# Computed volume per atom and density of selected crystals of space group Pm-3n

Listed below are the calculated volume per atom and density of 11 crystals of space group Pm-3n. The calculations were done with PET-OMAD-S in UPET. The mean atomic mass in the table is not a result of the calculations. It follows directly from the chemical formula.

```
crystal,mean atomic mass (u),volume per atom (Å³),density (g/cm³)
Nb3Sb,100,17.977,9.25
Nb3Ir,118,16.719,11.69
V3As,57,12.785,7.39
Ga3Pt,101,15.457,10.86
V3Ga,56,13.153,7.02
Mo3Si,79,14.348,9.14
Ta3Au,185,17.335,17.72
V3Pb,90,15.245,9.80
W3Si,145,14.724,16.34
V3Ge,56,12.998,7.20
AlMo3,79,14.876,8.79
```

In most cases, a larger volume per atom goes together with a higher mean atomic mass. The trend does not hold for Nb3Sb and W3Si. Although Nb3Sb has the larger volume per atom of the two (17.977 Å³ against 14.724 Å³), its mean atomic mass is lower than that of W3Si (100 u against 145 u). If the table is split into the 4 crystals that contain vanadium and the others, the mean volume per atom is 13.545 Å³ for the first group and 15.919 Å³ for the second.